**Crystals of two elements compared by density of states near the Fermi level and formation energy**

Quantum ESPRESSO calculations with rev-vdW-DF2 gave the density of states near the Fermi level and formation energy of the 19 crystals of two elements in the table. Mean atomic masses come from the chemical formulas, not from the calculations.

| crystal | structure | mean atomic mass (u) | DOS within 0.2 eV of the Fermi level (states/eV per atom) | formation energy (eV/atom) |
|---|---|---|---|---|
| SnTe2 | P6_3mc | 124.6 | 0.56 | −0.1184 |
| HgS | P3_121 | 116.3 | 0.36 | −0.1114 |
| SnC | WC type | 65.4 | 0.47 | 1.5544 |
| HgS | Cmcm | 116.3 | 0.35 | −0.0128 |
| GaSe | rock salt | 74.3 | 0.43 | −0.3952 |
| SnTe | NiAs type | 123.2 | 0.16 | −0.2553 |
| TiTe2 | P6_3mc | 101.0 | 0.51 | −0.7243 |
| TaS2 | CdI2 type | 81.7 | 0.50 | −1.1906 |
| VS2 | CdI2 type | 38.4 | 0.72 | −1.0488 |
| WAs2 | I4/mmm | 111.2 | 0.71 | 0.2354 |
| PbSe | CsCl type | 143.1 | 0.39 | −0.3629 |
| HS | zinc blende | 16.5 | 0.52 | 0.7308 |
| HfTe2 | CdI2 type | 144.6 | 0.29 | −0.8257 |
| GeSe2 | CdI2 type | 76.9 | 0.33 | −0.1174 |
| As4Te3 | R-3m | 97.5 | 0.08 | 0.0179 |
| GaSb | P4/nmm | 95.7 | 0.49 | 0.1311 |
| SiC | rock salt | 20.0 | 0.15 | 0.4439 |
| Bi2Te | P4/nmm | 181.9 | 0.63 | 0.0908 |
| WGe2 | I4/mmm | 109.7 | 0.30 | 0.0582 |

The table shows no clear relation between density of states near the Fermi level and mean atomic mass. For TiTe2, the density of states near the Fermi level is 0.51 states/eV per atom and the mean atomic mass is 101.0 u. For HS, they are 0.52 states/eV per atom and 16.5 u. The densities of states near the Fermi level nearly agree, while the mean atomic masses do not. Of all entries, VS2 reaches the highest density of states near the Fermi level, 0.72 states/eV per atom, while As4Te3 has the lowest density of states near the Fermi level, 0.08 states/eV per atom.